## Crystals of two elements: mean nearest-neighbour distance and bulk modulus

The table lists the mean nearest-neighbour distance and bulk modulus of 6 crystals of two elements, as calculated with AFQMC in the unnamed code.

| crystal | mean nearest-neighbour distance (Å) | bulk modulus (GPa) |
|---|---|---|
| MgS (zinc blende) | 2.45 | 61.3 |
| PbF2 (fluorite) | 2.55 | 80.2 |
| GaAs (zinc blende) | 2.45 | 84.1 |
| MgO (zinc blende) | 1.98 | 131.8 |
| MgTe (zinc blende) | 2.79 | 39.5 |
| MgSe (zinc blende) | 2.57 | 52.6 |

The highest bulk modulus in the table is found for MgO (131.8 GPa), the lowest for MgTe (39.5 GPa). Crystals with a higher bulk modulus tend to have a smaller mean nearest-neighbour distance. Against this trend, the mean nearest-neighbour distance of PbF2 (2.55 Å) is larger than that of MgS (2.45 Å), even though the bulk modulus of PbF2 (80.2 GPa) is higher than that of MgS (61.3 GPa). The series MgO 131.8 GPa, MgS 61.3 GPa, MgSe 52.6 GPa, MgTe 39.5 GPa differs only in one element, taken successively further down its group. The bulk modulus decreases at every step.